### Computed formation energy, elastic constant C12 and elastic constant C33 for crystals that contain nitrogen

For 10 crystals that contain nitrogen, the formation energy, elastic constant C12 and elastic constant C33 were calculated with PET-OMat-S using UPET 0.3.1, and the results are given in the table.

```
crystal   structure  formation energy (eV/atom)  C12 (GPa)  C33 (GPa)
TaWN           R-3m                       −0.43      226.0        334
HfNbCrN3       I4mm                       −1.06      185.7        374
AlWN2          P3m1                       −0.70      184.9        496
Al2InN3       P-3m1                       −0.62      140.7        472
ZrHfCN         P3m1                       −1.27      132.3        493
GaB3P2N2       P3m1                       −0.29      126.6        493
Ga2InN3        P3m1                       −0.27       82.3        322
Sc5In2N7      I-4m2                       −1.18       73.9        161
MgSc2N     P6_3/mmc                       −0.99       57.7        140
La2AsN         P3m1                       −1.07       49.6        114
```

In most cases, the elastic constant C12 is higher where the elastic constant C33 is higher. The tendency does not hold for ZrHfCN and TaWN. With an elastic constant C33 of 493 GPa, ZrHfCN exceeds TaWN (334 GPa), but its elastic constant C12, 132.3 GPa, is lower than that of TaWN, 226.0 GPa. Likewise, the elastic constant C33 of GaB3P2N2 is higher than that of HfNbCrN3 (493 GPa compared with 374 GPa), whereas its elastic constant C12 is lower (126.6 GPa against 185.7 GPa). The elastic constant C33 is highest for AlWN2 (496 GPa) and lowest for La2AsN (114 GPa).